Crystals that contain titanium: calculated densities of states near the Fermi level

Below are calculated values of the densities of states near the Fermi level for 9 crystals that contain titanium. The method is PBEsol, and the program is FLEUR MaX-R8.1. The column with the mean atomic mass is not a computed result. It is derived from the formula.

| crystal | structure | DOS within 0.2 eV of the Fermi level (states/eV per atom) | mean atomic mass (u) |
|---|---|---|---|
| TiTaW2Mo4 | R-3m | 0.61 | 122.5 |
| TiMoN2 | P6_3/mmc | 0.59 | 43.0 |
| Ti4CN | I-4m2 | 0.52 | 36.2 |
| TiB | Pnma | 0.49 | 29.3 |
| ZrTiWN3 | P3m1 | 0.44 | 60.8 |
| TiSi2 | P6_222 | 0.42 | 34.7 |
| TiNiSi4 | R-3m | 0.34 | 36.5 |
| Ti4TaC5 | R-3m | 0.22 | 43.2 |
| Sr2TiBiO6 | Fm-3m | 0.20 | 52.8 |

Of all crystals in the table, TiTaW2Mo4 has the highest density of states near the Fermi level, at 0.61 states/eV per atom. The lowest density of states near the Fermi level belongs to Sr2TiBiO6, at 0.20 states/eV per atom. For these crystals, the density of states near the Fermi level and the mean atomic mass appear unrelated. The mean density of states near the Fermi level is 0.52 states/eV per atom for the 3 crystals that contain nitrogen. It is 0.38 states/eV per atom for the remaining crystals.